## Band gap, longitudinal speed of sound, effective hole mass and minimum optical phonon frequency across a set of crystals of space group Pmn2_1

For this exercise we calculated the band gap, longitudinal speed of sound, effective hole mass and minimum optical phonon frequency of 8 crystals of space group Pmn2_1 with r2SCAN, using the unnamed code, and collected the results in the table.

\begin{tabular}{lrrrr}
\hline
crystal & band gap (eV) & longitudinal speed of sound (km/s) & hole mass (mₑ) & min. optical phonon at Γ (cm⁻¹) \\
\hline
CsRbPb2I6 & 2.9 & 2.05 & 0.922 & 16.62 \\
LiAgCl2 & 2.9 & 3.13 & 2.130 & 19.09 \\
CsRbPb2Cl6 & 3.7 & 2.61 & 1.782 & 22.21 \\
HfTiNi2Sn2 & 0.5 & 5.23 & 0.681 & 83.95 \\
FeSbI & 0.6 & 4.39 & 0.818 & 96.76 \\
FeAsI & 0.6 & 4.78 & 0.827 & 103.54 \\
FePI & 0.7 & 5.19 & 0.651 & 104.04 \\
FeTeS & 0.7 & 5.91 & 0.762 & 127.07 \\
\hline
\end{tabular}

Compare the longitudinal speed of sound with the minimum optical phonon frequency: where one is higher, the other is usually higher too. A counterexample is found in HfTiNi2Sn2 and FeAsI: 5.23 km/s against 4.78 km/s in longitudinal speed of sound, so HfTiNi2Sn2 has the higher longitudinal speed of sound, but 83.95 cm⁻¹ against 103.54 cm⁻¹ in minimum optical phonon frequency, so its minimum optical phonon frequency is lower. If we take only the 4 crystals that contain iron, we find a mean longitudinal speed of sound of 5.07 km/s, compared with 3.25 km/s for all others. Consider FePI 5.19 km/s, FeAsI 4.78 km/s, FeSbI 4.39 km/s. Only one element changes, down a group, and the longitudinal speed of sound goes down at every step. No crystal in the table exceeds FeTeS in longitudinal speed of sound (5.91 km/s), and none falls below CsRbPb2I6 (2.05 km/s).